### Data set: shear modulus, entropy at 298 K and volume per atom of crystals of three elements

UPET 0.3.1 was used with PET-OMAD-S to calculate the shear modulus, entropy at 298 K and volume per atom of the 13 crystals of three elements tabulated below.

| crystal | shear modulus (GPa) | entropy at 298 K (J/(K·mol of atoms)) | volume per atom (Å³) |
|---|---|---|---|
| Sr2CaBi2 (P-3m1) | 12.8 | 48.6 | 37.448 |
| Ca3MgGe2 (Pn-3m) | 19.2 | 36.5 | 28.185 |
| ZnAl2Se4 (I-4) | 26.7 | 33.1 | 23.530 |
| NiAsSe (P2_13) | 55.7 | 31.3 | 16.130 |
| Al2NiMo (Heusler) | 49.3 | 28.1 | 13.315 |
| Ta2AsP (Pc) | 99.7 | 28.1 | 16.268 |
| CaRh2P2 (I4/mmm) | 76.2 | 27.2 | 15.259 |
| Al4Ni3Rh (Im-3m) | 48.3 | 26.7 | 12.182 |
| SrGa2H2 (P-3m1) | 37.4 | 24.9 | 14.997 |
| SrCa3O4 (Pm-3m) | 71.3 | 23.4 | 14.445 |
| FeSeS (Pmn2_1) | 111.3 | 21.8 | 14.409 |
| ZrTi3O8 (C222) | 46.1 | 18.4 | 12.016 |
| Y2HfB6 (R-3m) | 170.4 | 14.8 | 11.057 |

Sr2CaBi2 has the largest volume per atom of all entries, at 37.448 Å³. At the other end is Y2HfB6, with 11.057 Å³. In most cases, the entries with a higher entropy at 298 K are also those with a larger volume per atom. One counter-example is Al2NiMo, whose entropy at 298 K of 28.1 J/(K·mol of atoms) is higher than the 24.9 J/(K·mol of atoms) of SrGa2H2. Even so, its volume per atom is smaller, at 13.315 Å³ compared with 14.997 Å³. Likewise, Al4Ni3Rh has a higher entropy at 298 K than SrCa3O4 (26.7 J/(K·mol of atoms) versus 23.4 J/(K·mol of atoms)), whilst its volume per atom is smaller (12.182 Å³ versus 14.445 Å³). The 4 crystals that contain calcium have a mean volume per atom of 23.834 Å³. For the remaining entries the mean is 14.878 Å³.